For 6 films that contain silicon, the band gap and electron affinity were computed at the PBEsol level in GPAW 26.7.0 with local orbitals and are listed here. The structures used here had been relaxed beforehand with r2SCAN.

| crystal | crystal structure | film | band gap (eV) | electron affinity (eV) |
|---|---|---|---|---|
| SrGaSiH(11-20) | P3m1 | 8.3 Å | 0.51 | 3.44 |
| Si2Ge2SnC(11-20) | P3m1 | 3.8 Å | 0.62 | 4.25 |
| SiGe(10-10) | wurtzite | 10.1 Å, H-capped | 0.86 | 3.39 |
| Si2GeSnC2(11-20) | P3m1 | 3.5 Å | 0.90 | 4.08 |
| SiGeSn2(11-20) | P3m1 | 4.2 Å, H-capped | 2.31 | 2.89 |
| SiO2(100) | I4_1/amd | 7.0 Å | 4.47 | 2.55 |

There was a general trend in the table for the band gap to be smaller when the electron affinity was larger. Comparing Si2Ge2SnC(11-20) with SrGaSiH(11-20) gave an exception. Si2Ge2SnC(11-20) had a larger electron affinity, 4.25 eV against 3.44 eV, and still a band gap that was larger, 0.62 eV against 0.51 eV.